## Formation energy and mean nearest-neighbour distance of crystals of space group Fd-3m

We calculate the formation energy and mean nearest-neighbour distance of 8 crystals of space group Fd-3m with PET-MAD-S 1.6, running UPET, and collect the results in this table.

| crystal | formation energy (eV/atom) | mean nearest-neighbour distance (Å) |
|---|---|---|
| In3Te4 | −0.40 | 2.9060 |
| Hf3N4 | −1.93 | 2.1020 |
| Ga3Te4 | −0.24 | 2.7359 |
| Al3Te4 | −0.44 | 2.7162 |
| Zr3N4 | −1.85 | 2.1266 |
| WMo | 0.00 | 2.7406 |
| PdPt | −0.07 | 2.7751 |
| Ta2C | −0.64 | 2.1718 |

As a rule, though not without exceptions, the mean nearest-neighbour distance is larger where the formation energy is higher. Compare WMo with In3Te4: WMo has a higher formation energy (0.00 eV/atom against −0.40 eV/atom), and still its mean nearest-neighbour distance is smaller (2.7406 Å against 2.9060 Å). At 2.9060 Å, the mean nearest-neighbour distance of In3Te4 is the largest in the table. Hf3N4 sits at the other end with 2.1020 Å. The mean nearest-neighbour distance rises steadily as one element moves down its group: Al3Te4 2.7162 Å, Ga3Te4 2.7359 Å, In3Te4 2.9060 Å.